# Calculated elastic constant C11, elastic constant C13 and elastic constant C12 for crystals of space group R3m

The table below covers 11 crystals of space group R3m. The elastic constant C11, elastic constant C13 and elastic constant C12 in it were calculated with PBEsol, using VASP 6.6.1.

| crystal | C11 (GPa) | C13 (GPa) | C12 (GPa) |
|---|---|---|---|
| AlGaO3 | 362.10 | 108 | 207.33 |
| TiNb3CN3 | 524.93 | 221 | 171.36 |
| HfNbC | 333.81 | 113 | 118.92 |
| TiSiC2 | 348.68 | 102 | 112.85 |
| MgCdO2 | 149.65 | 80 | 78.71 |
| ZrTiC | 293.69 | 72 | 71.02 |
| Be3CdSe3S | 124.07 | 47 | 47.10 |
| MgHgSe2 | 75.43 | 34 | 41.20 |
| HgNO3 | 57.94 | 19 | 40.23 |
| Ga5Sb2As2P | 114.10 | 31 | 39.96 |
| AlGa3Sb3As | 105.97 | 28 | 34.52 |

So elastic constant C13 and elastic constant C12 tend to rise together, and a higher elastic constant C13 generally means a higher elastic constant C12. Against the trend, TiNb3CN3 has a higher elastic constant C13 than AlGaO3, 221 GPa against 108 GPa, and an elastic constant C12 that is lower, 171.36 GPa against 207.33 GPa. For elastic constant C12, the two ends are AlGaO3 at 207.33 GPa and AlGa3Sb3As at 34.52 GPa.